How point defects in crystals that contain copper compare in change in volume per atom, distance to the site's neighbours and maximum gap near the Fermi level

For 7 point defects in crystals that contain copper, the change in volume per atom, distance to the site's neighbours and maximum gap near the Fermi level were calculated with LDA in SIESTA 5.4.2, and the table gathers the results.

| crystal | crystal structure | defect | change in volume (%) | mean distance to neighbours (Å) | max. gap near the Fermi level (eV) |
|---|---|---|---|---|---|
| Cu4I3Cl | P-42m | 8.33% S, −1% biaxial strain in the (001) plane | −2.2 | 2.1684 | 1.277 |
| NbCu3S4 | P-43m | 12.5% P | 0.1 | 2.3238 | 1.427 |
| CuBiSCl2 | Cmcm | 25% Zn | 2.7 | 2.3801 | 0.751 |
| TaCu3S4 | P-43m | Cd-doped, cell of 32 atoms | 2.3 | 2.5425 | 1.724 |
| CuI | P3m1 | 16.7% Te | −1.7 | 2.5794 | 0.889 |
| CdCu2SnTe4 | I-42m | Ag-doped, cell of 32 atoms | 1.3 | 2.7099 | 0.465 |
| CuInS2 | I-42d | Pb-doped, cell of 32 atoms | 5.4 | 2.7737 | 0.291 |

A larger maximum gap near the Fermi level generally goes with a smaller distance to the site's neighbours here, although individual crystals may not follow it. Cd-doped TaCu3S4 and Cu4I3Cl with 8.33% S do not fit the pattern. The maximum gap near the Fermi level of Cd-doped TaCu3S4, 1.724 eV, is larger than that of Cu4I3Cl with 8.33% S, 1.277 eV, but its distance to the site's neighbours is larger: 2.5425 Å versus 2.1684 Å.